**Density of states near the Fermi level, volume per atom and density for a set of crystals of space group P4/nmm that contain palladium**

This data set holds 8 crystals of space group P4/nmm that contain palladium with their density of states near the Fermi level, volume per atom and density, all calculated with r2SCAN using the unnamed plane-wave code.

```
crystal   DOS within 0.2 eV of the Fermi level (states/eV per atom)  volume per atom (Å³)  density (g/cm³)
LaPd2Sb2                                                       0.35                  23.0             8.60
PdRu                                                           1.00                  14.2            12.11
ZrPdP2                                                         0.50                  16.0             6.74
Ti2Pd                                                          1.19                  16.2             6.89
TaPd                                                           0.50                  16.4            14.56
NiPdGe                                                         0.16                  13.5             9.75
V2Pd                                                           0.86                  13.8             8.35
Nb2Pd                                                          0.79                  17.0             9.51
```

Across these crystals, the density of states near the Fermi level and the volume per atom varied without any clear relation to each other.